Films that contain germanium and their calculated work function and density of states near the Fermi level

Each of the 8 films that contain germanium in the table was calculated with LDA using CP2K 2026.2, and the columns give their work function and density of states near the Fermi level. The atomic positions and cell shapes had already been relaxed with PBEsol before the present calculations.

| crystal | crystal structure | film | work function (eV) | DOS within 0.2 eV of the Fermi level (states/eV per atom) |
|---|---|---|---|---|
| La5Al3Ga2Ge5(110) | – | 8 Å, Ga at the surface | 3.74 | 0.46 |
| TiVGe4(110) | F222 | 8.5 Å | 4.15 | 0.83 |
| YTiGe(100) | P4/nmm | 4.0 Å | 3.30 | 1.79 |
| Si4GeC(11-20) | P3m1 | 5.4 Å | 4.71 | 0.19 |
| LaAlGe(110) | – | 8 Å, Al at the surface | 3.74 | 0.49 |
| Ni2SiGe(010) | P2_1/m | 6.7 Å | 4.71 | 0.42 |
| Ni9Si16Ge2(311) | – | 15 Å, Ge at the surface | 4.72 | 0.20 |
| Si2GeC(11-20) | P3m1 | 5.2 Å | 4.78 | 0.25 |

The work function ranges from 3.30 eV for YTiGe(100) to 4.78 eV for Si2GeC(11-20). The density of states near the Fermi level and the work function run roughly against each other: a higher density of states near the Fermi level usually comes with a smaller work function. An exception is found in Si2GeC(11-20) and Si4GeC(11-20), where the crystal with the higher density of states near the Fermi level, Si2GeC(11-20) (0.25 states/eV per atom against 0.19 states/eV per atom), has the larger work function, 4.78 eV against 4.71 eV. The 4 crystals that contain silicon have a mean work function of 4.73 eV, compared with 3.73 eV for the rest.